Computed gap between filled and empty levels and maximum atomic spin moment for point defects in crystals that contain oxygen

The table lists gap between filled and empty levels and maximum atomic spin moment for 6 point defects in crystals that contain oxygen. We compute all values with PBE in GPAW.

```
crystal   crystal structure                       defect  gap between filled and empty levels (eV)  max. spin moment of an atom (μB)
Ti3MnO8              P6_3mc   Sn-doped, cell of 24 atoms                                       1.7                               2.8
FeBO3                  R-3c  B vacancy, cell of 39 atoms                                       0.3                               3.9
AlInO3                  R32   Pb-doped, cell of 40 atoms                                       0.0                               0.2
TiO2                   Pbcn                     12.5% Nb                                       0.0                               0.2
LiIO3                  P6_3    W-doped, cell of 30 atoms                                       0.0                               0.1
MgTiB2O6                R-3   In-doped, cell of 40 atoms                                       0.0                               0.2
```

- For the maximum atomic spin moment, the B vacancy in FeBO3 leads the table with 3.9 μB, and W-doped LiIO3 comes last with 0.1 μB.
- We see a general tendency for a larger maximum atomic spin moment to go with a larger gap between filled and empty levels.
- Not every pair follows the pattern. For the B vacancy in FeBO3 and Sn-doped Ti3MnO8, the maximum atomic spin moments are 3.9 μB and 2.8 μB, so the B vacancy in FeBO3 has the larger maximum atomic spin moment, yet the gaps between filled and empty levels are 0.3 eV and 1.7 eV, and the gap between filled and empty levels of the B vacancy in FeBO3 is the smaller one.